Longitudinal speed of sound and elastic constant C13 in crystals of space group R-3, calculated values

The longitudinal speed of sound and elastic constant C13 of 19 crystals of space group R-3 are given below. Each value is a calculated result. The calculations used PBE in VASP 6.6.1.

```
crystal,longitudinal speed of sound (km/s),C13 (GPa)
MgGeO3,7.82,75
CaSc2SnO6,7.11,60
MgHfO3,5.93,76
SnPbBi2O6,3.54,24
Li2NbAsO6,8.18,96
ZnSnCl6,3.55,18
Al3GaO6,8.80,69
Lu2O3,4.97,61
Al2O3,9.84,68
ZnPbCl6,3.01,16
Si,8.00,39
Li2WGeO6,7.03,107
BaTiAl2O6,6.68,35
La2AlBiO6,4.98,58
GaIn3O6,5.57,64
LaScB2O6,6.92,95
CaPdBr6,2.70,18
ZnSiCl6,4.15,22
Li6MoO6,7.19,60
```

The highest longitudinal speed of sound belongs to Al2O3, with 9.84 km/s. The lowest belongs to CaPdBr6, with 2.70 km/s. Crystals with a higher longitudinal speed of sound mostly have a higher elastic constant C13 as well. This is a tendency, not a strict rule. An exception: Si has a longitudinal speed of sound of 8.00 km/s, above the 5.93 km/s of MgHfO3. Its elastic constant C13, 39 GPa, is lower than the 76 GPa of MgHfO3. CaSc2SnO6 and Li2WGeO6 have nearly the same longitudinal speed of sound, 7.11 km/s and 7.03 km/s. Their elastic constant C13 differs clearly, 60 GPa against 107 GPa. Consider the 3 crystals that contain chlorine. On average their longitudinal speed of sound is 3.57 km/s. The other crystals average 6.58 km/s.